Ionisation energy, energy above the bulk and band gap of single layers

Calculated ionisation energy, energy above the bulk and band gap for 12 single layers. Method: PBE+D3(BJ). Code: GPAW.

```
crystal     ionisation energy (eV)  energy above the bulk (J/m²)  band gap (eV)
Ga3TeSe2                      5.63                          0.30          1.796
Bi4Sb2Te9                     5.13                          0.45          0.853
BiSb3Te5Se                    4.96                          0.45          0.671
WMo2Se6                       5.22                          0.56          1.547
CaPb3I8                       6.34                          0.20          2.775
SbAsTe2S                      4.83                          0.45          0.839
WS3                           5.82                          0.40          1.131
Li3AlGa2S6                    6.99                          0.34          2.760
NaNbCl6                       7.66                          0.22          2.297
HfSnS4                        6.55                          0.34          0.336
Hf2SnS6                       6.53                          0.35          1.083
P                             4.92                          0.58          0.720
```

Crystals with a higher energy above the bulk mostly have a lower ionisation energy. Not without exceptions. Compare Li3AlGa2S6 and CaPb3I8. Li3AlGa2S6 has the higher energy above the bulk, 0.34 J/m² against 0.20 J/m². But its ionisation energy is higher, 6.99 eV against 6.34 eV. Hf2SnS6 also goes against the trend when compared with Ga3TeSe2. Its energy above the bulk is higher (0.35 J/m² vs. 0.30 J/m²). Yet its ionisation energy is higher (6.53 eV vs. 5.63 eV).